Crystals of space group P3m1: calculated density, formation energy, mean nearest-neighbour distance and band gap

Using VASP 6.6.1 with revTPSS, we computed the density, formation energy, mean nearest-neighbour distance and band gap of 9 crystals of space group P3m1, and the table reports the results.

| crystal | density (g/cm³) | formation energy (eV/atom) | mean nearest-neighbour distance (Å) | band gap (eV) |
|---|---|---|---|---|
| B2PN | 3.15 | −0.218 | 1.696 | 0.20 |
| Si5Sn | 3.21 | 0.112 | 2.387 | 0.00 |
| ScGaN2 | 4.53 | −0.993 | 1.996 | 1.95 |
| Ga2SbP | 4.98 | −0.147 | 2.443 | 0.00 |
| Sc3GaIn4N8 | 5.42 | −0.589 | 2.101 | 0.70 |
| LuYO3 | 7.97 | −3.621 | 2.238 | 4.32 |
| LaLuO3 | 8.35 | −3.491 | 2.271 | 4.21 |
| HfTiAsC | 8.95 | −0.848 | 2.324 | 0.00 |
| TaVC | 11.01 | −0.578 | 2.087 | 0.00 |

In general, the band gap is smaller where the formation energy is higher, with some exceptions. B2PN runs against this trend. Its formation energy is higher than that of HfTiAsC (−0.218 eV/atom against −0.848 eV/atom), yet its band gap is larger (0.20 eV against 0.00 eV).